Calculated values of maximum atomic spin moment and density across crystals of two elements

Using PBEsol as implemented in VASP 6.6.1, we computed the maximum atomic spin moment and density of 11 crystals of two elements. The table below summarizes these values.

| crystal | structure | max. spin moment of an atom (μB) | density (g/cm³) |
|---|---|---|---|
| CoRh | CsCl type | 2.03 | 10.8 |
| CoRh | P2/m | 1.63 | 11.1 |
| Fe7Co | Im-3m | 2.35 | 8.5 |
| MnS2 | Pa-3 | 1.10 | 4.9 |
| Ag2Mo | Immm | 0.52 | 10.7 |
| Mn7Co | Cmmm | 2.11 | 8.5 |
| CoCu4 | R-3m | 1.50 | 9.3 |
| FeMo7 | Im-3m | 2.03 | 10.2 |
| CoCu3 | I4/mmm | 1.33 | 9.3 |
| Fe2P | antifluorite | 1.01 | 6.9 |
| CrSb2 | Pnnm | 2.01 | 7.7 |

The maximum atomic spin moment does not follow the density in any evident way across this set. CoRh (CsCl type) and Ag2Mo have nearly the same density (10.8 g/cm³ and 10.7 g/cm³), but their maximum atomic spin moment differs clearly, at 2.03 μB and 0.52 μB.